For 9 point defects in crystals that contain germanium, defect formation energy, outward shift of the neighbours and maximum shift of a host atom were computed at the PBEsol level using GPAW and are summarized in the table.

| crystal | crystal structure | defect | defect formation energy (eV) | mean outward shift of neighbours (Å) | max. shift of a host atom (Å) |
|---|---|---|---|---|---|
| SiGeO4 | P2_1 | Si vacancy, cell of 23 atoms | 15.091 | -0.269 | 0.642 |
| Si5Ge3 | P3m1 | Ge vacancy (site 1 of 3), cell of 31 atoms | 3.136 | -0.172 | 0.303 |
| SiGe | P3m1 | Si vacancy (next to 4 Si), cell of 31 atoms | 3.105 | -0.159 | 0.527 |
| GeTe | Cm | Te vacancy, −1.6% biaxial strain in the (10-10) plane, cell of 31 atoms | 1.951 | -0.142 | 0.630 |
| SnGeSiC | P3m1 | Ge-on-Sn antisite, cell of 36 atoms | 0.265 | -0.137 | 0.137 |
| SiGe7 | P3m1 | Si-on-Ge antisite (site 7 of 7), cell of 32 atoms | -0.163 | -0.036 | 0.043 |
| Ge4Te2SeS | Pm | Te-on-Se antisite, −1.5% biaxial strain in the (010) plane, cell of 32 atoms | 0.363 | 0.077 | 0.147 |
| Ge3Sn | R3m | Sn-on-Ge antisite (next to 3 Ge and 1 Sn), cell of 28 atoms | 0.003 | 0.127 | 0.130 |
| SiGeSn | P3m1 | Sn-on-Si antisite (next to 4 Sn), cell of 24 atoms | 0.131 | 0.140 | 0.199 |

A higher defect formation energy is mostly accompanied by a larger maximum shift of a host atom. Compared with the Te vacancy in GeTe, the Ge vacancy in Si5Ge3 has a higher defect formation energy (3.136 eV against 1.951 eV), while its maximum shift of a host atom is smaller (0.303 Å against 0.630 Å). Among the listed crystals, defect formation energy is highest for the Si vacancy in SiGeO4 (15.091 eV) and lowest for the Si-on-Ge antisite in SiGe7 (-0.163 eV). The defects considered carry no charge, and the elemental phases serve as the source and sink of exchanged atoms.